**Surface energy and minimum direct gap across films with (100) faces**

The table holds calculated surface energy and minimum direct gap for 12 films with (100) faces. All runs used PBE in VASP.

```
crystal           crystal structure    film  surface energy (J/m²)  minimum direct gap (eV)
Al3Ga2As3P2(100)               Imm2   4.0 Å                    0.6                     1.94
NaZnSb(100)                  P4/nmm   4.5 Å                    0.3                     0.47
HfO2(100)                  P4_2/nmc  10.8 Å                    1.0                     3.87
Cd4HgS5(100)                  I-4m2   4.2 Å                    0.2                     1.80
ZrTiO4(100)                 P-42_1m   4.8 Å                    0.7                     3.58
In2SeS2(100)                     C2  14.8 Å                    0.3                     0.52
Na2PdAs2(100)                  Cmcm   6.0 Å                    0.2                     0.57
CdPbTe2(100)                 Pmn2_1   4.6 Å                    0.1                     1.17
LaSbTe(100)                  P4/nmm   8.8 Å                    0.6                     0.22
ScPO4(100)                      I-4  11.4 Å                    0.8                     2.74
Na3Ag2Cl5(100)                 C2/m   5.7 Å                    0.4                     2.34
SrZrTiPbO6(100)                 I-4  11.4 Å                    0.9                     2.59
```

- I see a tendency for a higher surface energy to go with a larger minimum direct gap. It is not without exceptions.
- Compare LaSbTe(100) with Cd4HgS5(100): LaSbTe(100) has the higher surface energy (0.6 J/m² versus 0.2 J/m²), but a minimum direct gap (0.22 eV) that is smaller than that of Cd4HgS5(100) (1.80 eV).
- I find the highest surface energy for HfO2(100) (1.0 J/m²) and the lowest for CdPbTe2(100) (0.1 J/m²).